**Table of band gaps, crystals of space group R3m**

For 8 crystals of space group R3m, the band gaps were calculated with SCAN using VASP 6.6.1. The results are collected in the following table. The crystal structures were relaxed beforehand with PBE. The column for mean atomic mass requires no calculation of the kind described above. It is determined by the formula.

```
crystal     mean atomic mass (u)  band gap (eV)
Al3Ga2AsP4                  41.9            1.8
ZnCdTe2                    108.2            0.9
GaInO3                      46.5            0.0
CdSnTeS                     97.7            0.0
CdHgTeSe                   129.9            0.0
AlGaIn3N5                   51.1            0.3
MgCdTe2                     98.0            1.6
SiGe                        50.4            0.6
```

Within this set, the mean atomic mass shows no evident dependence on the band gap.